## Computed minimum direct gaps across crystals that contain germanium

For 17 crystals that contain germanium, the minimum direct gaps were calculated with PBE+D3, using CP2K 2026.2, and the results are collected in the table. The structures used here had been relaxed beforehand with a different method, PBE. The mean atomic mass is given for reference and is obtained from the formula alone.

| crystal | mean atomic mass (u) | minimum direct gap (eV) |
|---|---|---|
| CsGeBr3 (R3m) | 89 | 1.487 |
| GeSnN2 (Ima2) | 55 | 1.586 |
| Ge3Sn3N8 (R3) | 49 | 0.579 |
| NaGe3P3 (Pmc2_1) | 48 | 1.441 |
| In2Ge2O7 (Fd-3m) | 44 | 1.134 |
| In2Ge2O7 (C2/m) | 44 | 1.673 |
| GeSnO4 (I4_1md) | 43 | 0.584 |
| SiGe3Sn2N8 (C2) | 43 | 1.271 |
| Ge3N4 (P6_3/m) | 39 | 1.755 |
| Ge2N2O (Cmc2_1) | 38 | 2.772 |
| Zn2SiGeN4 (P2_1) | 36 | 2.584 |
| GeO2 (P6_222) | 35 | 3.051 |
| Ge2SiN4 (R3m) | 33 | 1.873 |
| Si3Ge3N8 (Imm2) | 30 | 2.054 |
| SiGeO4 (P2_1/c) | 27 | 2.539 |
| Si5GeN8 (I-4) | 23 | 3.728 |
| Si5GeN8 (Pm) | 23 | 4.085 |

As a rule, where the minimum direct gap is larger, the mean atomic mass is lower. Compare GeSnN2 with GeSnO4: although GeSnN2 has the larger minimum direct gap, 1.586 eV as opposed to 0.584 eV, its mean atomic mass (55 u) is higher than that of GeSnO4 (43 u). For the 4 crystals that contain tin, the minimum direct gap averages 1.005 eV. The others average 2.321 eV.